Using SevenNet 0.13.0 with SevenNet-0, we calculated the distance to the site's neighbours and substitution energy of 13 point defects in crystals that contain sulfur. The table summarises these values.

| crystal | crystal structure | defect | mean distance to neighbours (Å) | substitution energy (eV) |
|---|---|---|---|---|
| In2S3 | R-3c | Ag-doped, cell of 40 atoms | 2.6833 | 1.758 |
| Co9S8 | Fm-3m | Ga-doped, cell of 34 atoms | 2.4373 | 1.125 |
| CdS | NiAs type | Sb-doped, cell of 36 atoms | 2.7860 | 0.922 |
| Sn2SeS | R-3m | Sb-doped, cell of 28 atoms | 3.1024 | 0.898 |
| FeCu2SnS4 | Fmm2 | Bi-doped, cell of 32 atoms | 2.6599 | 0.588 |
| CdSnS3 | R-3 | Bi-doped, cell of 30 atoms | 2.7123 | 0.381 |
| InCuTeS | R3m | Ni-doped, cell of 28 atoms | 2.4115 | -0.022 |
| LaCuSO | P4/nmm | Cl-doped, cell of 32 atoms | 3.1628 | -0.360 |
| Mg2HgSeS2 | P3m1 | Br-doped, cell of 24 atoms | 2.8892 | -0.643 |
| MgZn2HgS4 | P3m1 | Cl-doped, cell of 32 atoms | 2.7216 | -0.646 |
| Pb7Te2S5 | C2/m | Li-doped, cell of 28 atoms | 3.0310 | -0.876 |
| GeS2 | I-42d | Si-doped, cell of 48 atoms | 2.1488 | -0.959 |
| Cu2ZnSnS4 | I-42m | Ca-doped, cell of 32 atoms | 2.6415 | -1.750 |

Among these crystals, Ag-doped In2S3 has the highest substitution energy, at 1.758 eV, and Ca-doped Cu2ZnSnS4 the lowest substitution energy, at -1.750 eV. If we compare the distance to the site's neighbours with the substitution energy, no consistent pattern appears for these crystals. Bi-doped FeCu2SnS4 and Ca-doped Cu2ZnSnS4 have nearly the same distance to the site's neighbours (2.6599 Å and 2.6415 Å), yet their values of substitution energy differ clearly: 0.588 eV against -1.750 eV.

The defect energies are for neutral defects, with atoms exchanged with the pure elements.